## Table of elastic constant C44, bulk modulus, elastic constant C11 and minimum optical phonon frequency for a set of crystals of space group P-3m1

Listed below are the elastic constant C44, bulk modulus, elastic constant C11 and minimum optical phonon frequency of 13 crystals of space group P-3m1. All values are calculated, with SevenNet-0 as the method and SevenNet 0.13.0 as the program.

| crystal | C44 (GPa) | bulk modulus (GPa) | C11 (GPa) | min. optical phonon at Γ (cm⁻¹) |
|---|---|---|---|---|
| Ti2NbN3 | 163.7 | 263.48 | 408.8 | 103.73 |
| Ti2MoN3 | 125.7 | 291.36 | 406.6 | 96.89 |
| Ba2CaHf3O9 | 89.5 | 164.75 | 289.6 | -130.14 |
| Sc2GaN3 | 88.3 | 205.18 | 339.7 | 98.01 |
| ZrMoN2 | 88.1 | 341.71 | 440.1 | 96.38 |
| Ti3SnPb2O9 | 81.4 | 171.16 | 281.6 | -202.47 |
| HfMoN2 | 77.4 | 291.06 | 364.3 | 66.46 |
| Zr2MoN3 | 74.3 | 265.79 | 305.6 | 93.61 |
| Hf2MoN3 | 72.0 | 270.21 | 306.3 | 63.66 |
| LaSc2BiO6 | 63.9 | 142.67 | 211.6 | 47.60 |
| IrRu6 | 36.6 | 294.35 | 317.7 | 16.98 |
| Sc3C2Br | 25.6 | 98.58 | 212.6 | 62.94 |
| Na3I2Cl | 9.8 | 17.10 | 28.6 | 39.65 |

Crystals with a higher bulk modulus tend to have a higher elastic constant C11 as well, although the relation is not strict. The comparison of IrRu6 with Ti2NbN3 runs against this tendency. Although the bulk modulus of IrRu6 is higher, at 294.35 GPa compared with 263.48 GPa, its elastic constant C11 of 317.7 GPa is lower than the 408.8 GPa of Ti2NbN3. The values of elastic constant C11 are bounded by those of ZrMoN2 and Na3I2Cl, at 440.1 GPa and 28.6 GPa respectively. Taking separately the 7 crystals that contain nitrogen, one obtains a mean elastic constant C11 of 367.3 GPa. The other crystals give a mean of 223.6 GPa. In the phonon table, negative frequencies denote imaginary modes, which indicate that the structure is not stable in this form.